### Computed electron affinity, ionisation energy and band gap for films that contain oxygen

The table reports electron affinity, ionisation energy and band gap for 10 films that contain oxygen. These values were not measured but calculated, with TPSS in VASP 6.6.1. The calculations were carried out on structures that had already been relaxed with r2SCAN.

\begin{tabular}{lrrrrr}
\hline
crystal & crystal structure & film & electron affinity (eV) & ionisation energy (eV) & band gap (eV) \\
\hline
SiO2(0001) & P3\_221 & 5.5 Å & 4.46 & 8.30 & 3.839 \\
GeO2(101) & rutile & 4.8 Å & 4.64 & 8.20 & 3.559 \\
Li5AlO4(010) & Pmmn & 9.6 Å & 1.40 & 4.77 & 3.377 \\
SiGeO4(100) & Cmmm & 12.3 Å & 4.91 & 8.09 & 3.186 \\
NaSbO2(001) & C2/c & 8.7 Å & 2.60 & 4.58 & 1.975 \\
In2O3(0001) & R-3c & 7.3 Å & 4.74 & 6.44 & 1.699 \\
GeSnO4(010) & Cmmm & 6.6 Å & 6.11 & 7.71 & 1.592 \\
ZnO(110) & zinc blende & 11.3 Å & 4.68 & 5.83 & 1.149 \\
Cs2O(11-20) & R-3m & 18.6 Å & 1.05 & 2.05 & 1.004 \\
RbO(100) & Immm & 6.2 Å & 1.07 & 1.99 & 0.915 \\
\hline
\end{tabular}

A broad positive relation between ionisation energy and band gap is seen: the crystals with a higher ionisation energy mostly show a larger band gap. One deviation is seen for GeSnO4(010) compared with Li5AlO4(010): the ionisation energy is higher for GeSnO4(010) (7.71 eV) than for Li5AlO4(010) (4.77 eV), whereas the band gap of GeSnO4(010) (1.592 eV) is smaller than that of Li5AlO4(010) (3.377 eV). The largest band gap in the table is found for SiO2(0001) (3.839 eV), and the smallest band gap for RbO(100) (0.915 eV).